# The mean nearest-neighbour distance, c-axis Drude plasma energy and product of resistivity and mean free path of crystals of space group P6_3/mmc

The following table summarises calculated mean nearest-neighbour distance, c-axis Drude plasma energy and product of resistivity and mean free path for 10 crystals of space group P6_3/mmc, obtained with r2SCAN in the unnamed code.

```
crystal  mean nearest-neighbour distance (Å)  c-axis Drude plasma energy (eV)  resistivity × mean free path (×10⁻¹⁶ Ω m²)
Hf2S                                   2.627                             2.99                                        24.7
Rh                                     2.687                             8.42                                         4.0
SrZnSi                                 2.760                             0.92                                        73.6
Cu                                     2.528                             8.91                                         6.7
Ti2S                                   2.467                             2.01                                        27.4
SrPtAs                                 2.754                             1.37                                        15.2
OsB2                                   1.977                             4.83                                        15.7
Zr2S                                   2.652                             3.07                                        26.8
RuB2                                   1.962                             5.62                                        15.7
Pt                                     2.761                             4.79                                         4.6
```

The product of resistivity and mean free path and the c-axis Drude plasma energy broadly move in opposite directions. Where the product of resistivity and mean free path is larger, the c-axis Drude plasma energy is usually lower. Comparing Zr2S with SrPtAs shows a departure from the tendency: Zr2S has the larger product of resistivity and mean free path (26.8 ×10⁻¹⁶ Ω m² versus 15.2 ×10⁻¹⁶ Ω m²) but the higher c-axis Drude plasma energy (3.07 eV versus 1.37 eV). The product of resistivity and mean free path decreases monotonically along Ti2S 27.4 ×10⁻¹⁶ Ω m², Zr2S 26.8 ×10⁻¹⁶ Ω m², Hf2S 24.7 ×10⁻¹⁶ Ω m², in which one element is replaced by the next heavier member of its group.